This table contains 15 crystals of three elements. Their Poisson's ratio, band gap and mean nearest-neighbour distance were computed with SCAN in VASP 6.6.1.

<table>
<tr><th>crystal</th><th>structure</th><th>Poisson's ratio</th><th>band gap (eV)</th><th>mean nearest-neighbour distance (Å)</th></tr>
<tr><td>YAlO3</td><td>R32</td><td>0.307</td><td>4.8</td><td>2.003</td></tr>
<tr><td>GaB3P4</td><td>P-43m</td><td>0.140</td><td>0.7</td><td>2.045</td></tr>
<tr><td>PbZrO3</td><td>cubic perovskite</td><td>0.289</td><td>2.7</td><td>2.249</td></tr>
<tr><td>Al3SbAs2</td><td>P3m1</td><td>0.254</td><td>1.0</td><td>2.489</td></tr>
<tr><td>BaTiS3</td><td>R3m</td><td>0.287</td><td>0.5</td><td>2.515</td></tr>
<tr><td>Al2SbAs</td><td>P-4m2</td><td>0.256</td><td>1.0</td><td>2.533</td></tr>
<tr><td>Al4Sb3As</td><td>I-42m</td><td>0.258</td><td>1.3</td><td>2.554</td></tr>
<tr><td>CsCuCl3</td><td>cubic perovskite</td><td>0.265</td><td>0.0</td><td>2.662</td></tr>
<tr><td>NaLi2As</td><td>Heusler</td><td>0.185</td><td>1.7</td><td>2.762</td></tr>
<tr><td>La3PbC</td><td>Pm-3m</td><td>0.223</td><td>0.0</td><td>2.826</td></tr>
<tr><td>CsHgCl3</td><td>cubic perovskite</td><td>0.343</td><td>0.0</td><td>2.875</td></tr>
<tr><td>CsCaCl3</td><td>cubic perovskite</td><td>0.261</td><td>6.2</td><td>2.916</td></tr>
<tr><td>Ca4TeS3</td><td>Pm-3m</td><td>0.196</td><td>2.5</td><td>2.941</td></tr>
<tr><td>Pb2SeS</td><td>P4/mmm</td><td>0.269</td><td>0.5</td><td>3.025</td></tr>
<tr><td>CsPbCl3</td><td>cubic perovskite</td><td>0.319</td><td>2.3</td><td>3.050</td></tr>
</table>

The highest Poisson's ratio in the table is found for CsHgCl3 (0.343), the lowest for GaB3P4 (0.140). No clear relation between the Poisson's ratio and the mean nearest-neighbour distance is apparent in this table. Crystals that contain chlorine, 4 in number, average 0.297 in Poisson's ratio, while the remaining crystals average 0.242.